Calculations with SevenNet-l3i5, run in SevenNet, supply the volume per atom and elastic constant C11 of the 11 crystals of space group P4mm in the table. These calculations leave open whether every crystal listed here can be made. Some exist only on paper.

| crystal | volume per atom (Å³) | C11 (GPa) |
|---|---|---|
| Mn2Cu2PbAs | 16.10 | 110.84 |
| Ti3VCN3 | 9.58 | 439.59 |
| Mn2Cu2BiAs | 16.76 | 92.96 |
| Pd3IrSi4 | 14.52 | 172.29 |
| CoPd3Si4 | 13.77 | 133.03 |
| TiVMnFe | 12.54 | 273.29 |
| Ti3NbCN3 | 10.14 | 468.47 |
| Nb2V2SiGe | 15.23 | 211.95 |
| Ti2Al5Cu2Rh5 | 13.94 | 173.98 |
| Mn3GaCo3Sn | 12.49 | 268.66 |
| LaCeTa2SeS | 25.17 | 103.24 |

Mn2Cu2BiAs has the lowest elastic constant C11 of the set and Ti3NbCN3 the highest, with 92.96 GPa and 468.47 GPa. The table shows a tendency for the volume per atom to decrease as the elastic constant C11 increases. One exception involves Nb2V2SiGe and CoPd3Si4. Although Nb2V2SiGe has the higher elastic constant C11, with 211.95 GPa against 133.03 GPa, its volume per atom of 15.23 Å³ is larger than that of CoPd3Si4, 13.77 Å³.